Comparing ionisation energy, electron affinity and minimum direct gap across sheets that contain bismuth

The table gives calculated values for 18 sheets that contain bismuth. It shows the ionisation energy, electron affinity and minimum direct gap. We used PBEsol+D3(BJ) in GPAW 26.7.0 for all of them. The crystal structures were relaxed with PBE+D3(BJ) before these calculations.

| crystal | form | ionisation energy (eV) | electron affinity (eV) | minimum direct gap (eV) |
|---|---|---|---|---|
| BiSbTe3 | 3 layers | 4.65 | 4.29 | 0.362 |
| BiSb3Te5Se | 2 layers | 4.67 | 4.29 | 0.424 |
| Bi2Sb4Te6Se3 | 2 layers | 4.77 | 4.31 | 0.521 |
| BiSb3Te6 | 2 layers | 4.80 | 4.41 | 0.424 |
| CaBiS2F | 2 layers | 4.98 | 4.54 | 0.441 |
| Bi4Sb2Te9 | single layer | 5.02 | 4.15 | 1.121 |
| Bi2Sb4Te3Se6 | 2 layers | 5.08 | 4.58 | 0.532 |
| Bi2Sb2Te3S3 | 2 layers | 5.12 | 4.66 | 0.470 |
| BiSbSe3 | 2 layers | 5.23 | 4.87 | 0.418 |
| Bi2Te3 | single layer | 5.24 | 4.19 | 1.288 |
| Bi3SbTe6 | single layer | 5.25 | 4.39 | 1.121 |
| Bi2TeSe2 | 2 layers | 5.34 | 4.65 | 0.700 |
| BiI3 | single layer | 6.23 | 3.71 | 2.596 |
| LiBiBr2Cl2 | 5 layers | 6.77 | 4.26 | 2.791 |
| LiBiBr4 | single layer | 6.99 | 4.55 | 2.652 |
| Bi2BrClO2 | 2 layers | 7.09 | 4.87 | 2.278 |
| LiBiCl4 | 3 layers | 7.42 | 4.69 | 2.970 |
| BiClO | single layer | 7.44 | 4.78 | 3.398 |

In the table, the minimum direct gap ranges from 0.362 eV for BiSbTe3 to 3.398 eV for BiClO. So BiClO has the largest minimum direct gap and BiSbTe3 the smallest minimum direct gap. The ionisation energy and the minimum direct gap tend to rise together. A crystal with a higher ionisation energy usually has a larger minimum direct gap too. The trend does not hold for BiSbSe3 and Bi2Sb4Te6Se3. BiSbSe3 has an ionisation energy of 5.23 eV and Bi2Sb4Te6Se3 one of 4.77 eV. Still, the minimum direct gap of BiSbSe3 is smaller: 0.418 eV against 0.521 eV. 4 crystals in the table contain chlorine. Their mean minimum direct gap is 2.859 eV. The other crystals have a mean minimum direct gap of 0.934 eV.